**Crystals of space group R-3m that contain tellurium: band gaps**

Calculations with PBEsol in Quantum ESPRESSO were carried out for 6 crystals of space group R-3m that contain tellurium. The table gives the resulting band gaps. Structural relaxation was carried out separately, with PBE, before the present calculations. The mean atomic mass listed in the table is not a calculated result. It follows directly from the chemical formula.

| crystal | mean atomic mass (u) | band gap (eV) |
|---|---|---|
| Hg2TeSe | 152 | 0.0 |
| TlBiTe2 | 167 | 0.3 |
| NaBiTe2 | 122 | 1.0 |
| KBiTe2 | 126 | 1.0 |
| LiBiTe2 | 118 | 1.0 |
| Ca2TeSe | 72 | 1.5 |

There is a general tendency for the mean atomic mass to be lower in crystals whose band gap is larger. The tendency does not hold for TlBiTe2 and Hg2TeSe. Although the band gap of TlBiTe2 is larger (0.3 eV, compared with 0.0 eV), its mean atomic mass of 167 u is higher than the 152 u of Hg2TeSe. Ca2TeSe shows the largest band gap, 1.5 eV, whereas Hg2TeSe shows the smallest, 0.0 eV.